## Computed Poisson's ratio and band gap for a set of crystals of space group F-43m that contain oxygen

Here the calculated Poisson's ratio and band gap are shown for 12 crystals of space group F-43m that contain oxygen. The values come from PBE calculations carried out in Quantum ESPRESSO.

| crystal | Poisson's ratio | band gap (eV) |
|---|---|---|
| TiSiO4 | 0.392 | 4.0 |
| MgIn4CdO8 | 0.328 | 1.4 |
| GeSnO4 | 0.407 | 1.8 |
| Cd4SiSnO8 | 0.378 | 0.5 |
| MgGa4CdO8 | 0.329 | 2.2 |
| BaSrZrTiO6 | 0.261 | 2.4 |
| Zn4SiSnO8 | 0.387 | 1.3 |
| ZnAl4CdO8 | 0.310 | 3.1 |
| SnSiO4 | 0.403 | 2.8 |
| Mg4SiSnO8 | 0.278 | 3.0 |
| SiGeO4 | 0.360 | 4.1 |
| ZrSiO4 | 0.408 | 4.9 |

At 4.9 eV, the band gap of ZrSiO4 is the largest in this set, while Cd4SiSnO8 has the smallest band gap, 0.5 eV. The values in the table do not show any clear tendency linking the Poisson's ratio with the band gap. A similar Poisson's ratio does not mean a similar band gap here. The Poisson's ratio is 0.407 for GeSnO4 and 0.408 for ZrSiO4, while the band gap is 1.8 eV and 4.9 eV.